How crystals of three elements compare: Sommerfeld coefficient and quasiparticle mass enhancement

w2dynamics 1.1.5 on the bands of Quantum ESPRESSO 7.5 was used to compute the Sommerfeld coefficient and quasiparticle mass enhancement of 10 crystals of three elements with PBEsol+DMFT. The table collects the results. The crystal structures were relaxed beforehand with a different method, r2SCAN. The DMFT results are for the paramagnetic state at 600 K. The mean atomic mass is not a calculated result. It follows directly from each formula.

```
crystal	Sommerfeld coefficient γ (mJ/(K²·mol of atoms))	mass enhancement	mean atomic mass (u)
Ti3NbAl12 (Im-3m)	1.8	1.1	35.02
Ti3GaC2 (P6_3/mmc)	0.8	1.1	39.56
Fe2SiGe (P2_1)	4.1	1.7	53.10
GaNi5P (P4/mmm)	0.5	1.3	56.31
Co3InN (Pm-3m)	7.1	2.2	61.13
TiGa5Fe2 (I4/mmm)	15.4	4.1	63.52
Al4RuOs (Pmc2_1)	1.3	1.1	66.54
HfTiS2 (Imm2)	0.3	1.1	72.62
AlCuRh2 (P4/mmm)	3.1	1.2	74.09
Ta3NbN5 (Cm)	0.4	1.0	78.42
```

As a rule, the quasiparticle mass enhancement goes up with the Sommerfeld coefficient. It is a tendency, not a law. Ti3NbAl12 and GaNi5P go against the trend. The Sommerfeld coefficient is 1.8 mJ/(K²·mol of atoms) for Ti3NbAl12 and 0.5 mJ/(K²·mol of atoms) for GaNi5P. But the quasiparticle mass enhancement is 1.1 for Ti3NbAl12 and 1.3 for GaNi5P, so it is smaller for Ti3NbAl12. TiGa5Fe2 has the largest quasiparticle mass enhancement in the table, at 4.1. Ta3NbN5 has the smallest, at 1.0. On average, the quasiparticle mass enhancement is 2.2 for the 3 crystals that contain gallium, and 1.3 for the others.